### Table of density and mean nearest-neighbour distance: crystals of space group P-43m

This table collects 12 crystals of space group P-43m. Their density and mean nearest-neighbour distance were calculated with UPET 0.3.1 at the PET-OMAD-S level. No calculation was needed for the mean atomic mass, because it is set by the formula of each crystal.

| crystal | density (g/cm³) | mean atomic mass (u) | mean nearest-neighbour distance (Å) |
|---|---|---|---|
| Sr4Cl7F | 3.3 | 51 | 2.904 |
| Cs4SnS4 | 3.9 | 87 | 2.886 |
| In4BiSb3 | 6.1 | 129 | 2.835 |
| LiAg3I4 | 5.2 | 105 | 2.766 |
| NbAg3Se4 | 5.4 | 92 | 2.516 |
| Nb2Cd3P4 | 5.6 | 72 | 2.481 |
| La3BePS4 | 4.3 | 65 | 2.450 |
| Si3Ge4Sn | 4.5 | 62 | 2.440 |
| AlB3Sb4 | 5.5 | 68 | 2.350 |
| Y3GaN4 | 5.1 | 49 | 2.116 |
| SiGeP8C4 | 0.8 | 28 | 1.732 |
| SiGeC4N8 | 1.4 | 19 | 1.280 |

On the whole, mean atomic mass and mean nearest-neighbour distance rise together here: a higher mean atomic mass usually comes with a larger mean nearest-neighbour distance. One exception is NbAg3Se4. Its mean atomic mass is higher than that of Sr4Cl7F (92 u against 51 u), yet its mean nearest-neighbour distance is smaller (2.516 Å against 2.904 Å). LiAg3I4 likewise does not follow the tendency when set against Cs4SnS4. With 105 u, its mean atomic mass is higher than the 87 u of Cs4SnS4, while its mean nearest-neighbour distance is smaller, at 2.766 Å compared with 2.886 Å. At the upper end of the mean nearest-neighbour distance range is Sr4Cl7F, with 2.904 Å. At the lower end is SiGeC4N8, with 1.280 Å.

Calculations of this kind do not show whether all of these crystals can actually be made, and some of them exist only on paper.